### Band gaps for crystals of space group Fm-3m that contain chlorine

We calculated the band gaps of 10 crystals of space group Fm-3m that contain chlorine with LDA, using FLEUR MaX-R8.1, and the results are listed below. Before running these calculations, we relaxed all structures with PBEsol. We list the mean atomic mass for reference. It is obtained from the formula alone.

```
crystal     mean atomic mass (u)  band gap (eV)
Cs2NaSbCl6                  62.3           2.90
Cs2NaYCl6                   59.0           4.93
Cs2InAgCl6                  70.1           0.65
Cs2DyCuCl6                  70.5           0.00
Rb2TeCl6                    56.8           2.39
ZrNbCl6                     49.6           0.00
K2PtCl6                     54.0           1.61
Cs2LiLaCl6                  62.4           4.60
DyTl2CuCl6                  84.8           0.00
HfNbCl6                     60.5           0.00
```

The mean band gap is 2.62 eV for the 5 crystals that contain caesium and 0.80 eV for all others. We do not see any clear link between band gap and mean atomic mass for these crystals.